For this part of the report, 9 selenium vacancies were calculated with PBE+D3(BJ) in VASP 6.6.1, and their outward shift of the neighbours, maximum gap near the Fermi level and maximum shift of a host atom are given in the table.

| crystal | crystal structure | defect | mean outward shift of neighbours (Å) | max. gap near the Fermi level (eV) | max. shift of a host atom (Å) |
|---|---|---|---|---|---|
| In4TeSeS2 | P3m1 | Se vacancy (site 2 of 2), cell of 47 atoms | -0.40 | 0.24 | 0.40 |
| GaIn5Se5S | P3m1 | Se vacancy (site 3 of 5), cell of 35 atoms | -0.36 | 0.49 | 0.37 |
| GaIn3Se4 | P3m1 | Se vacancy (site 2 of 4), cell of 31 atoms | -0.28 | 0.38 | 0.28 |
| Sb2Se3 | Pnma | Se vacancy (2-fold site), cell of 39 atoms | -0.22 | 0.33 | 0.22 |
| WSe2 | P6_3/mmc | Se vacancy, cell of 23 atoms | -0.08 | 0.53 | 0.10 |
| W3MoSe8 | Pmm2 | Se vacancy (site 3 of 4), cell of 23 atoms | -0.08 | 0.55 | 0.10 |
| WMoSe4 | P-6m2 | Se vacancy (next to 3 W), −1.6% biaxial strain in the (0001) plane, cell of 23 atoms | -0.08 | 0.67 | 0.10 |
| W2Se3S | P-3m1 | Se vacancy (site 3 of 3), cell of 35 atoms | -0.06 | 0.41 | 0.06 |
| ZrHf3Se3S5 | Pm | Se vacancy (site 3 of 3), cell of 35 atoms | 0.32 | 0.74 | 0.36 |

When the crystals were compared, those with a larger outward shift of the neighbours mostly also had a larger maximum gap near the Fermi level. The trend was broken by the Se vacancy in Sb2Se3 and the Se vacancy in GaIn5Se5S: although the outward shift of the neighbours of the Se vacancy in Sb2Se3 (-0.22 Å) was larger than that of the Se vacancy in GaIn5Se5S (-0.36 Å), its maximum gap near the Fermi level (0.33 eV) was smaller than that of the Se vacancy in GaIn5Se5S (0.49 eV).

Another exception was the Se vacancy in W2Se3S compared with the Se vacancy in WSe2. With -0.06 Å, the Se vacancy in W2Se3S had the larger outward shift of the neighbours (against -0.08 Å for the Se vacancy in WSe2), yet we obtained a smaller maximum gap near the Fermi level for the Se vacancy in W2Se3S, 0.41 eV against 0.53 eV. The largest maximum gap near the Fermi level in the table was found for the Se vacancy in ZrHf3Se3S5, at 0.74 eV, while the smallest maximum gap near the Fermi level was that of the Se vacancy in In4TeSeS2, at 0.24 eV.